The table below lists the ionisation energy and surface energy of 18 films that contain silicon, calculated with PBE in Quantum ESPRESSO 7.5.

| crystal | crystal structure | film | ionisation energy (eV) | surface energy (J/m²) |
|---|---|---|---|---|
| ZrSiC2(010) | Pmc2_1 | 6.2 Å | 3.7 | 1.82 |
| HfSiSe(100) | P4/nmm | 3.6 Å | 4.8 | 1.24 |
| Mg2SiSnN4(100) | I-4 | 9.5 Å | 5.3 | 2.76 |
| Sc2TiSiO7(010) | Cm | 4.4 Å | 5.3 | 1.29 |
| Lu2Si2O7(110) | C2/m | 10.6 Å | 6.6 | 0.95 |
| ScNbSi2(010) | Pmn2_1 | 13.9 Å | 2.3 | 1.79 |
| SnGeSiC(11-20) | P3m1 | 3.8 Å | 4.7 | 0.69 |
| MgSiN2(100) | Pna2_1 | 13.3 Å | 4.8 | 1.85 |
| SiO2(110) | I-4 | 6.3 Å | 8.1 | 1.58 |
| SrAl2Si2(10-11) | P-3m1 | 6.5 Å | 4.1 | 0.92 |
| MgSiO3(001) | C2/m | 11.1 Å | 6.1 | 1.44 |
| Si2N2O(010) | Cmc2_1 | 5.5 Å | 6.4 | 2.01 |
| Si2GeC5(010) | Cm | 6.0 Å | 5.1 | 2.01 |
| TiSiC2(10-10) | P6_3mc | 8.3 Å | 3.3 | 1.75 |
| SnSiO4(100) | Pmn2_1 | 7.5 Å | 6.5 | 1.34 |
| TiNiSi(110) | half-Heusler | 7.9 Å | 4.1 | 2.35 |
| MoSi3C4(11-20) | P3m1 | 6.2 Å | 4.9 | 2.20 |
| Si6GeC(010) | Cm | 3.7 Å | 5.0 | 0.91 |

Looking at the ionisation energy, ScNbSi2(010) is at the low end of the table with 2.3 eV and SiO2(110) at the high end with 8.1 eV. No clear link between the ionisation energy and the surface energy shows up in these results.